Here we consider 9 point defects in crystals that contain tantalum and report their maximum shift of a host atom, outward shift of the neighbours and defect formation energy, which were calculated at the MACE-MPA-0 level with MACE.

```
crystal,crystal structure,defect,max. shift of a host atom (Å),mean outward shift of neighbours (Å),defect formation energy (eV)
TiTa2NbAl12,Pmmm,"Al-on-Ta antisite, cell of 32 atoms",0.0,0.014,2.1
TaWN2,Imm2,"N vacancy, cell of 31 atoms",0.1,-0.041,2.2
TaSi4C5,R3m,"C vacancy (site 2 of 5), cell of 39 atoms",0.1,-0.103,1.2
TiTa4Al18W,Cmmm,"Al vacancy (next to 8 Al, 2 Ta, 1 Ti and 1 W), cell of 47 atoms",0.1,-0.047,2.0
Ta3Si4Ge2,C2,"Ge-on-Ta antisite (10-fold site), cell of 27 atoms",0.1,0.064,3.7
YTaCu2Si4,P4mm,"Cu-on-Ta antisite, cell of 32 atoms",0.1,-0.024,2.3
Ba3Ti2TaO9,P4/mmm,"O vacancy (site 4 of 4), cell of 29 atoms",0.2,0.190,6.0
TaSiC2,P3m1,"Si vacancy (site 2 of 3), cell of 35 atoms",0.4,0.342,4.7
TaGa2SbO8,Cmmm,"O vacancy (next to 2 Ga and 1 Ta), cell of 23 atoms",0.4,0.245,4.1
```

Crystals with a larger outward shift of the neighbours tend to have a higher defect formation energy as well. An example of an exception is provided by the Al-on-Ta antisite in TiTa2NbAl12 and the N vacancy in TaWN2. The outward shift of the neighbours is larger for the Al-on-Ta antisite in TiTa2NbAl12 (0.014 Å) than for the N vacancy in TaWN2 (−0.041 Å), but the defect formation energy is lower for the Al-on-Ta antisite in TiTa2NbAl12, at 2.1 eV against 2.2 eV. The outward shift of the neighbours ranges from −0.103 Å for the C vacancy in TaSi4C5 to 0.342 Å for the Si vacancy in TaSiC2. Each defect is treated as neutral, and its energy is defined relative to the pure elements, with which atoms are exchanged.